**A comparison of Fermi velocity, lattice parameter a and density of states near the Fermi level in crystals of the WC type**

For this report, 7 crystals of the WC type were studied. Their Fermi velocity, lattice parameter a and density of states near the Fermi level, as calculated with PW91 in SIESTA, are shown in the table.

| crystal | mean Fermi velocity (×10⁵ m/s) | a (Å) | DOS within 0.2 eV of the Fermi level (states/eV per atom) |
|---|---|---|---|
| TaP | 4.055 | 3.33 | 0.16 |
| NbP | 2.988 | 3.34 | 0.29 |
| SiC | 10.711 | 2.89 | 0.30 |
| WP | 6.579 | 3.26 | 0.40 |
| MoP | 5.971 | 3.25 | 0.41 |
| WN | 6.980 | 2.88 | 0.52 |
| CoCu | 3.278 | 2.49 | 0.97 |

When the crystals are compared, those with a higher density of states near the Fermi level usually show a smaller lattice parameter a, though there may be exceptions. NbP and TaP go against this tendency. NbP has the higher density of states near the Fermi level of the two (0.29 states/eV per atom against 0.16 states/eV per atom), but its lattice parameter a (3.34 Å) is larger than that of TaP (3.33 Å). Among these crystals, the lattice parameter a is largest for NbP (3.34 Å) and smallest for CoCu (2.49 Å).